### Crystals of space group Pmm2 that contain carbon: computed lattice parameter a, formation energy and density of states near the Fermi level

The table below covers 10 crystals of space group Pmm2 that contain carbon. Its columns give the lattice parameter a, formation energy and density of states near the Fermi level. None of these values was measured. They come from r2SCAN calculations in the unnamed plane-wave code. A calculated crystal is not always a real one. Calculations of this kind do not show whether all of these can be made, and some exist only on paper.

```json
[
  {"crystal": "TaMoCN", "a (Å)": 2.8448, "formation energy (eV/atom)": -0.7627, "DOS within 0.2 eV of the Fermi level (states/eV per atom)": 0.1},
  {"crystal": "Ta2WMoC4", "a (Å)": 2.8459, "formation energy (eV/atom)": -0.2550, "DOS within 0.2 eV of the Fermi level (states/eV per atom)": 0.5},
  {"crystal": "NbWC2", "a (Å)": 2.8512, "formation energy (eV/atom)": -0.2147, "DOS within 0.2 eV of the Fermi level (states/eV per atom)": 0.6},
  {"crystal": "TiWSiC", "a (Å)": 2.8397, "formation energy (eV/atom)": -0.1647, "DOS within 0.2 eV of the Fermi level (states/eV per atom)": 0.7},
  {"crystal": "VWSiC", "a (Å)": 2.7838, "formation energy (eV/atom)": -0.0791, "DOS within 0.2 eV of the Fermi level (states/eV per atom)": 0.5},
  {"crystal": "NbWSiC", "a (Å)": 2.8537, "formation energy (eV/atom)": -0.0601, "DOS within 0.2 eV of the Fermi level (states/eV per atom)": 0.4},
  {"crystal": "TaWSiC", "a (Å)": 2.8601, "formation energy (eV/atom)": -0.0398, "DOS within 0.2 eV of the Fermi level (states/eV per atom)": 0.4},
  {"crystal": "RuW2MoC4", "a (Å)": 2.8971, "formation energy (eV/atom)": -0.0287, "DOS within 0.2 eV of the Fermi level (states/eV per atom)": 0.4},
  {"crystal": "SnGeSiC", "a (Å)": 3.1695, "formation energy (eV/atom)": 0.4505, "DOS within 0.2 eV of the Fermi level (states/eV per atom)": 0.3},
  {"crystal": "TaGeSnC", "a (Å)": 3.2806, "formation energy (eV/atom)": 0.5404, "DOS within 0.2 eV of the Fermi level (states/eV per atom)": 0.5}
]
```

- The lattice parameter a spans a range from 2.7838 Å for VWSiC to 3.2806 Å for TaGeSnC.
- Compare the lattice parameter a with the formation energy. On the whole, a larger lattice parameter a comes with a higher formation energy.
- Ta2WMoC4 and VWSiC break the pattern. Ta2WMoC4 has the larger lattice parameter a, at 2.8459 Å against 2.7838 Å. Its formation energy, −0.2550 eV/atom, is lower than the −0.0791 eV/atom of VWSiC.
- TaMoCN and TaWSiC have nearly the same lattice parameter a, 2.8448 Å and 2.8601 Å. Their formation energy differs clearly: −0.7627 eV/atom against −0.0398 eV/atom.
- The mean lattice parameter a is 2.8474 Å for the 7 crystals that contain tungsten. It is 3.0983 Å for all the others.